**A table of crystals that contain titanium with their density, heat capacity at 300 K, transverse speed of sound and linear thermal expansion coefficient at 300 K**

The following table collects the density, heat capacity at 300 K, transverse speed of sound and linear thermal expansion coefficient at 300 K for 10 crystals that contain titanium. Every entry comes from a calculation with PET-OMAD-S in UPET 0.3.1.

```
crystal             density (g/cm³)  isobaric heat capacity at 300 K (J/(K·mol of atoms))  transverse speed of sound (km/s)  linear thermal expansion at 300 K (×10⁻⁶/K)
TiSnS4 (I-4)                   3.18                                                    23                              1.65                                        25.39
TiAlCu (P3m1)                  5.34                                                    24                              2.48                                        17.52
TiAlCu2 (Heusler)              6.35                                                    24                              2.82                                        13.83
LuTiRu2 (Heusler)             11.15                                                    24                              2.33                                         9.23
ZrTiNi2Sn2 (P-4m2)             7.68                                                    24                              3.00                                         9.18
TiNiSi (Pnma)                  5.82                                                    22                              4.23                                         8.75
MgTiO3 (R-3)                   3.91                                                    19                              4.72                                         8.73
TiRu2Si (P4/mmm)               8.83                                                    22                              3.94                                         7.36
HfTi3C4 (Pm-3m)                7.25                                                    18                              4.48                                         7.02
Ti3PbB (Pm-3m)                 7.48                                                    21                              3.04                                         6.02
```

Reading down the transverse speed of sound column, MgTiO3 has the highest value at 4.72 km/s, and TiSnS4 has the lowest at 1.65 km/s. Comparing the columns, crystals with a higher transverse speed of sound mostly have a lower heat capacity at 300 K. Compare TiAlCu2 and TiSnS4. TiAlCu2 has the higher transverse speed of sound, 2.82 km/s against 1.65 km/s. But its heat capacity at 300 K, 24 J/(K·mol of atoms), is higher than the 23 J/(K·mol of atoms) of TiSnS4.